**Density of states near the Fermi level, density and mean nearest-neighbour distance of elemental crystals**

Here we report the density of states near the Fermi level, density and mean nearest-neighbour distance for 9 elemental crystals, all calculated with rev-vdW-DF2 using VASP.

```
crystal  structure  DOS within 0.2 eV of the Fermi level (states/eV per atom)  density (g/cm³)  mean nearest-neighbour distance (Å)
Pb             hcp                                                        0.6            11.16                               3.4749
Ag             hcp                                                        0.3            10.38                               2.8971
Sn         diamond                                                        0.1             5.46                               2.8624
Br          I4/mmm                                                        0.4             4.68                               2.8575
Pt             hcp                                                        1.9            20.89                               2.7473
Ru             bcc                                                        2.0            12.04                               2.6256
Ge            Ia-3                                                        0.2             5.49                               2.4939
Cu             bcc                                                        0.3             8.97                               2.4814
Ni             fcc                                                        1.7             9.16                               2.4686
```

The density of states near the Fermi level varies without any clear dependence on the mean nearest-neighbour distance.